### Elemental crystals compared by volume per atom and density

Below are volume per atom and density for 10 elemental crystals. All numbers come from HSE06 calculations run in VASP.

| crystal | structure | volume per atom (Å³) | density (g/cm³) |
|---|---|---|---|
| Li | bcc | 20.66 | 0.56 |
| Ge | P6_3/mmc | 22.90 | 5.27 |
| Te | P3_121 | 36.25 | 5.84 |
| Sb | bcc | 26.07 | 7.76 |
| Cu | bcc | 12.00 | 8.80 |
| Si | diamond | 20.04 | 2.33 |
| Ti | bcc | 17.06 | 4.66 |
| Ag | bcc | 17.94 | 9.99 |
| Sn | diamond | 35.14 | 5.61 |
| Te | R-3 | 38.23 | 5.54 |

For these entries, volume per atom and density appear unrelated. To get density, divide the mean atomic mass (u) by the volume per atom (Å³) and multiply by 1.6605. The result is in g/cm³. Of all entries, Te (R-3) has the largest volume per atom (38.23 Å³) and Cu the smallest (12.00 Å³).